Computed minimum direct gap and longitudinal speed of sound of crystals that contain niobium

We calculate the minimum direct gap and longitudinal speed of sound of 9 crystals that contain niobium with r2SCAN, using the unnamed plane-wave code, and collect the results below. The calculations do not produce the mean atomic mass. The formula determines it.

| crystal | structure | mean atomic mass (u) | minimum direct gap (eV) | longitudinal speed of sound (km/s) |
|---|---|---|---|---|
| LuNbSiGeO8 | I-4m2 | 41.38 | 3.48 | 7.520 |
| KNbO3 | R3m | 36.00 | 3.67 | 6.351 |
| LuNbO4 | P2/c | 55.31 | 4.08 | 5.760 |
| NaNbO3 | cubic perovskite | 32.78 | 2.88 | 8.883 |
| MgNb2O6 | C2/m | 34.01 | 4.41 | 6.332 |
| Li2NbVO6 | R-3 | 25.37 | 1.67 | 8.421 |
| LaNbO4 | P2/c | 49.30 | 4.06 | 6.083 |
| Nb2O5 | Pmmn | 37.97 | 3.42 | 7.218 |
| LiNbO3 | R3c | 29.57 | 4.08 | 6.662 |

NaNbO3 tops the table in longitudinal speed of sound with 8.883 km/s. LuNbO4 sits at the bottom with 5.760 km/s. Crystals with a higher longitudinal speed of sound mostly have a smaller minimum direct gap. One exception is MgNb2O6 compared with LuNbO4. Its longitudinal speed of sound is higher (6.332 km/s against 5.760 km/s), while its minimum direct gap is larger (4.41 eV against 4.08 eV).